Calculated work function and density of states near the Fermi level of 8 films that contain calcium are given below. Method: PBEsol. Program: VASP 6.6.1. All crystal structures come from a prior relaxation with PBE.

| crystal | crystal structure | film | work function (eV) | DOS within 0.2 eV of the Fermi level (states/eV per atom) |
|---|---|---|---|---|
| Ca6Mg4N5(11-20) | – | 9 Å, Mg at the surface | 3.27 | 0.385 |
| Sr4Ca6N5(11-20) | – | 9 Å, Sr at the surface | 2.27 | 0.388 |
| CaSi2(11-20) | CdI2 type | 3.9 Å | 4.22 | 0.414 |
| Ca2P(11-20) | R-3m | 18.7 Å | 2.96 | 0.546 |
| CaN2(100) | I4/mmm | 7.2 Å | 2.52 | 0.476 |
| Ca3Mg2Al5Si5(11-20) | – | 10 Å, Mg at the surface | 4.50 | 0.488 |
| CaGa2(11-20) | P6/mmm | 4.3 Å | 3.46 | 0.800 |
| Ca6MgAu(100) | C2/m | 11.8 Å | 2.80 | 1.023 |

The density of states near the Fermi level of Ca6MgAu(100), 1.023 states/eV per atom, is the highest in the table. That of Ca6Mg4N5(11-20), 0.385 states/eV per atom, is the lowest. For these crystals, density of states near the Fermi level and work function are not related in any evident way. Mean density of states near the Fermi level: 0.416 states/eV per atom for the 3 crystals that contain nitrogen, 0.654 states/eV per atom for the rest.